Calculated shear modulus, density, transverse speed of sound and bulk modulus for crystals that contain sulfur

This table holds the shear modulus, density, transverse speed of sound and bulk modulus of 12 crystals that contain sulfur. The numbers come from PET-OMat-S calculations run in UPET 0.3.1.

\begin{tabular}{lrrrrr}
\hline
crystal & structure & shear modulus (GPa) & density (g/cm³) & transverse speed of sound (km/s) & bulk modulus (GPa) \\
\hline
HfS2 & Pca2\_1 & 43.5 & 6.76 & 2.538 & 98.2 \\
Zn3BeS4 & P-43m & 39.3 & 3.71 & 3.255 & 74.1 \\
V4SeS7 & R3m & 24.6 & 3.92 & 2.506 & 45.6 \\
InTlCu2Se2S2 & C2 & 20.5 & 5.76 & 1.888 & 53.5 \\
Cu3AsSe3S & R3m & 17.8 & 5.23 & 1.846 & 65.6 \\
CdHg5S6 & Pm & 17.1 & 6.74 & 1.595 & 48.7 \\
Nb4FeS8 & F-43m & 15.5 & 4.46 & 1.865 & 79.5 \\
ZnSnS2 & R-3m & 15.5 & 5.00 & 1.759 & 65.8 \\
Cd2TeS & P-4m2 & 15.0 & 5.15 & 1.708 & 42.8 \\
Hg6Se5S & P3m1 & 14.9 & 7.47 & 1.410 & 41.5 \\
SiSn3S8 & C2 & 11.6 & 3.16 & 1.915 & 13.7 \\
KMnP2S7 & C2 & 7.2 & 2.31 & 1.766 & 13.7 \\
\hline
\end{tabular}

Compare the bulk modulus and shear modulus columns. Mostly, where the bulk modulus is higher, the shear modulus is higher too. Compare Nb4FeS8 (bulk modulus 79.5 GPa, shear modulus 15.5 GPa) with V4SeS7 (bulk modulus 45.6 GPa, shear modulus 24.6 GPa). Nb4FeS8 has the higher bulk modulus, yet the lower shear modulus.

Some of these crystals are known only on paper. These calculations do not tell us which ones can be made.